Table entries give the band gaps for 9 crystals of space group R-3m. These values come from HSE06 calculations carried out in VASP. The mean atomic mass requires no calculation of the crystal. It is fixed by the composition.

```
crystal  mean atomic mass (u)  band gap (eV)
LaCuO2                   58.6           3.94
MgSiN2                   20.1           0.74
CaHfN2                   61.6           1.48
Li4NF                    10.1           1.94
SrZnO2                   46.2           3.80
BaSiF6                   34.9          10.04
BaGeF6                   40.5           8.51
BaSnF6                   46.3           7.51
CuScO2                   35.1           3.66
```

The band gap ranges from 0.74 eV for MgSiN2 to 10.04 eV for BaSiF6. No clear trend connects the band gap with the mean atomic mass here.